Calculated bulk modulus, Young's modulus and Poisson's ratio for crystals of space group P6_3/mmc

For 6 crystals of space group P6_3/mmc, the bulk modulus, Young's modulus and Poisson's ratio given below were calculated with GFN1-xTB using tblite 0.8.0.

```
crystal  bulk modulus (GPa)  Young's modulus (GPa)  Poisson's ratio
Ti4MoN3               189.4                  185.9             0.34
TiC                   181.5                  111.8             0.40
BN                    126.5                  197.6             0.24
BP                     76.7                  100.1             0.28
WS2                    63.3                   92.5             0.26
WSe2                   55.0                   96.7             0.21
```

The highest Young's modulus belongs to BN, at 197.6 GPa. The lowest belongs to WS2, at 92.5 GPa. Crystals with a higher Young's modulus mostly have a higher bulk modulus as well. BN and Ti4MoN3 go against this tendency: BN has the higher Young's modulus (197.6 GPa against 185.9 GPa), yet its bulk modulus, 126.5 GPa, is lower than that of Ti4MoN3, 189.4 GPa.